## Crystals of three elements: calculated minimum direct gap, effective electron mass and mean nearest-neighbour distance

For 6 crystals of three elements, the minimum direct gap, effective electron mass and mean nearest-neighbour distance listed here were calculated with WC, using SIESTA. Unlike the other columns, the mean atomic mass comes from the formula, not from the calculations.

```
crystal,minimum direct gap (eV),mean atomic mass (u),electron mass (mₑ),mean nearest-neighbour distance (Å)
LaLuO3 (I4/mcm),2.26,72.38,0.9,2.22
CsCu2F3 (Cmcm),1.13,52.83,1.2,2.15
Mg8Se3S5 (P3m1),2.62,36.98,0.2,2.49
Ge3N2O3 (Cmc2_1),0.84,36.74,0.2,1.89
Li8PbO6 (R-3),2.29,23.91,0.6,1.95
VPO5 (C2/c),1.30,23.13,0.9,1.62
```

Broadly, the mean atomic mass and the mean nearest-neighbour distance move in the same direction: the higher the one, the larger the other, with some exceptions. One exception is LaLuO3: its mean atomic mass is higher than that of Mg8Se3S5 (72.38 u against 36.98 u), yet its mean nearest-neighbour distance, 2.22 Å, is smaller than that of Mg8Se3S5, 2.49 Å. Of the crystals listed, Mg8Se3S5 has the largest mean nearest-neighbour distance, 2.49 Å, and VPO5 the smallest, 1.62 Å. For Mg8Se3S5 and Ge3N2O3, the mean atomic mass is close (36.98 u and 36.74 u), whereas the mean nearest-neighbour distance is not (2.49 Å and 1.89 Å).